## Exercise: distance to the site's neighbours and change in volume per atom for a set of point defects in crystals that contain boron

Here 8 point defects in crystals that contain boron are set out with their distance to the site's neighbours and change in volume per atom. None of these figures is measured: each was computed with MACE-MPA-0 in MACE.

| crystal | crystal structure | defect | mean distance to neighbours (Å) | change in volume (%) |
|---|---|---|---|---|
| B7P2N5 | R3m | 25% Si | 2.09 | 0.01 |
| BN | wurtzite | Ni-doped, cell of 72 atoms | 1.80 | 2.58 |
| Ni2B | I4/mcm | 6.25% Co | 2.47 | -0.13 |
| YB6 | Pm-3m | Hf-doped, cell of 56 atoms | 3.08 | 0.52 |
| B3Sb2P | P3m1 | Te-doped, +1% biaxial strain in the (0001) plane, cell of 24 atoms | 2.28 | -0.26 |
| AlGaB3N5 | R3m | Zn-doped, cell of 40 atoms | 1.91 | 0.10 |
| WB2 | P6_3/mmc | 12.5% C | 1.69 | -2.18 |
| Ta3B4 | Immm | F-doped, cell of 35 atoms | 2.20 | 2.20 |

The largest distance to the site's neighbours in the table belongs to Hf-doped YB6, at 3.08 Å, and the smallest to WB2 with 12.5% C, at 1.69 Å. Knowing the change in volume per atom of a crystal in this table tells us little about its distance to the site's neighbours. Taking the 3 crystals that contain nitrogen on their own, we find a mean distance to the site's neighbours of 1.93 Å. For the remainder the mean is 2.34 Å.